Band gaps across crystals that contain nitrogen

This page collects the calculated band gaps of 13 crystals that contain nitrogen, obtained with PBE0@PBE in GPAW. All crystal structures had been relaxed with another method, PBEsol, before these runs. The mean atomic mass column is derived from the formula, not computed.

| crystal | structure | mean atomic mass (u) | band gap (eV) |
|---|---|---|---|
| AlNO4 | P3_221 | 17.50 | 8.5 |
| AlN | rock salt | 20.49 | 6.7 |
| SnC5N8 | I-4 | 20.77 | 2.8 |
| MgZrAl4N6 | Cm | 25.62 | 5.5 |
| AlGa4BN6 | P3m1 | 33.39 | 4.5 |
| Al2Ga3InN6 | Cm | 38.50 | 3.7 |
| Y3Al2GaIn2N8 | Cm | 45.76 | 3.1 |
| YGa4InN6 | P3m1 | 47.22 | 2.5 |
| Hf2Si2GeSnN8 | Pm | 51.18 | 3.5 |
| GaInN2 | R3m | 53.14 | 1.8 |
| Hf3Ge3N8 | Pm | 61.82 | 3.7 |
| Hf2SiN4 | R3m | 63.01 | 1.7 |
| Ba2ZnN2 | I4/mmm | 73.61 | 1.9 |

On the whole, the band gap is smaller where the mean atomic mass is higher. Hf3Ge3N8 goes against this: its mean atomic mass is higher than that of SnC5N8 (61.82 u against 20.77 u), yet its band gap is larger (3.7 eV against 2.8 eV).